I calculated Fermi velocity and density of states near the Fermi level for 9 crystals of two elements with PBE, using Elk. The results are collected in the table below. The mean atomic mass is not a result of the calculations. It follows directly from the formula.

```
crystal               mean atomic mass (u)  mean Fermi velocity (×10⁵ m/s)  DOS within 0.2 eV of the Fermi level (states/eV per atom)
Al2Pt (antifluorite)                  83.0                            9.86                                                      0.398
LiMg (CsCl type)                      15.6                            9.19                                                      0.417
WP (WC type)                         107.4                            6.59                                                      0.398
AgW3 (Cu3Au type)                    164.8                            6.20                                                      0.557
TaIr3 (Cu3Au type)                   189.4                            6.03                                                      0.364
RuRe (R-3m)                          143.6                            5.53                                                      1.003
HfSi (Cmmm)                          103.3                            4.97                                                      0.469
FeCo (CsCl type)                      57.4                            3.92                                                      0.703
La3In (Cu3Au type)                   132.9                            2.82                                                      1.403
```

Of all the crystals, Al2Pt has the highest Fermi velocity, at 9.86 ×10⁵ m/s, and La3In has the lowest, at 2.82 ×10⁵ m/s. Sorting by density of states near the Fermi level shows a tendency: the crystals with a higher density of states near the Fermi level mostly have a lower Fermi velocity. An exception is LiMg: its density of states near the Fermi level (0.417 states/eV per atom) is higher than that of TaIr3 (0.364 states/eV per atom), yet its Fermi velocity (9.19 ×10⁵ m/s) is higher than that of TaIr3 (6.03 ×10⁵ m/s).